The table lists the shear modulus, bulk modulus, elastic constant C11 and basal-plane lattice thermal conductivity at 300 K of 13 crystals that contain indium, all calculated with PET-OMat-S in UPET. It should be kept in mind that such calculations do not establish that all of these crystals can be prepared, since some of them exist only on paper.

```
crystal,shear modulus (GPa),bulk modulus (GPa),C11 (GPa),basal-plane lattice thermal conductivity at 300 K (W/(m K))
In4SbAs2P (R3m),22.36,45.3,78.02,8
In5SbAs3P (R3m),23.50,46.1,80.82,8
InAs (wurtzite),24.91,47.4,82.54,21
AlIn2Sb2P (I-4m2),24.32,47.9,88.18,16
In6SbP5 (P3m1),26.26,52.1,86.71,10
AlIn5As3P3 (P3m1),29.78,55.5,100.78,21
Al2In3P5 (R3m),35.74,67.1,120.08,32
Al5InP6 (P3m1),42.79,76.7,137.50,43
InCuO2 (R-3m),41.26,117.7,164.40,15
AlIn2N3 (I-4m2),69.35,139.4,256.00,75
Ga2InN3 (I-4m2),83.78,146.8,280.39,87
AlGa2In2N5 (I-4m2),82.11,148.8,282.58,87
GaInO3 (P6_3/mmc),72.64,165.7,255.98,18
```

Crystals with a higher shear modulus tend to have a higher basal-plane lattice thermal conductivity at 300 K as well. Not every pair fits, however. Compared with InAs, InCuO2 has the higher shear modulus, 41.26 GPa against 24.91 GPa, and still its basal-plane lattice thermal conductivity at 300 K of 15 W/(m K) is lower than the 21 W/(m K) of InAs. Another counterexample follows from comparing GaInO3 with Al2In3P5. Although the shear modulus of GaInO3 is higher (72.64 GPa against 35.74 GPa), the basal-plane lattice thermal conductivity at 300 K of GaInO3 is lower, with 18 W/(m K) compared with 32 W/(m K) for Al2In3P5.